# The Poisson's ratio and band gap of crystals of four elements from calculation

The Poisson's ratio and band gap reported here for 12 crystals of four elements are calculated values. I obtained them with PBE, as implemented in VASP 6.6.1, and list them in the table.

```
crystal      structure  Poisson's ratio  band gap (eV)
TiPbTeO2        P4/mmm           0.3075          0.000
CoNiSiGe          Pmm2           0.3636          0.000
ZnHgTeSe          P3m1           0.3256          0.000
ZnIn4HgS8        F-43m           0.3377          0.658
ScCuTeO           Pmm2           0.2907          0.000
MgZnSiO4          Imma           0.2805          2.959
Zn2Hg3Te4Se         Cm           0.3193          0.000
Al2GaInSb4       I-42m           0.2564          0.367
TiSnP2N6          Imm2           0.3337          0.804
AlGa2SbAs2        P3m1           0.2465          0.000
Sc2GaInN4         Cmmm           0.2313          0.402
YSc2AlN4        P4/mmm           0.2000          0.219
```

In this table I find no clear relation between the Poisson's ratio and the band gap. Averaged over the 3 crystals that contain aluminium, the Poisson's ratio is 0.2343. For the other crystals the mean is 0.3100. I note that such calculations cannot tell whether each of these crystals can actually be made, and some exist only as hypothetical structures.